**Crystals of space group Pmmm that contain nitrogen: density, band gap and volume per atom**

We calculated the density, band gap and volume per atom of 8 crystals of space group Pmmm that contain nitrogen with PBE. The calculations were run in VASP. The results are in the table. Unlike the other columns, the mean atomic mass is not calculated. It is taken from the formula.

| crystal | density (g/cm³) | band gap (eV) | mean atomic mass (u) | volume per atom (Å³) |
|---|---|---|---|---|
| ZrVN2 | 6.49 | 0.000 | 42.5 | 10.9 |
| MnZnGaCoN | 7.20 | 0.000 | 52.6 | 12.1 |
| Nb8C3N5 | 8.01 | 0.000 | 53.1 | 11.0 |
| Sc3AlN4 | 4.17 | 0.318 | 27.2 | 10.9 |
| Na3Cu3AsN | 2.68 | 0.000 | 43.6 | 27.0 |
| Li3Cu3AsN | 3.05 | 0.242 | 37.5 | 20.4 |
| Sc3InN4 | 5.32 | 0.729 | 38.2 | 11.9 |
| Sc3GaN4 | 4.85 | 0.518 | 32.6 | 11.2 |

Crystals with a higher mean atomic mass mostly have a smaller band gap. This is a trend, not a strict rule. Compare Sc3InN4 with Sc3AlN4. The mean atomic mass is higher for Sc3InN4 (38.2 u) than for Sc3AlN4 (27.2 u). But the band gap of Sc3InN4 (0.729 eV) is larger than that of Sc3AlN4 (0.318 eV).

3 crystals in the table contain scandium. Their mean band gap is 0.522 eV. The other crystals have a mean band gap of 0.048 eV. A similar mean atomic mass does not mean a similar band gap. Li3Cu3AsN and Sc3InN4 have 37.5 u and 38.2 u for mean atomic mass. For band gap they have 0.242 eV and 0.729 eV.

Band gaps from PBE are usually smaller than measured ones. These calculations do not show whether all of these crystals can be made. Some of them exist only on paper.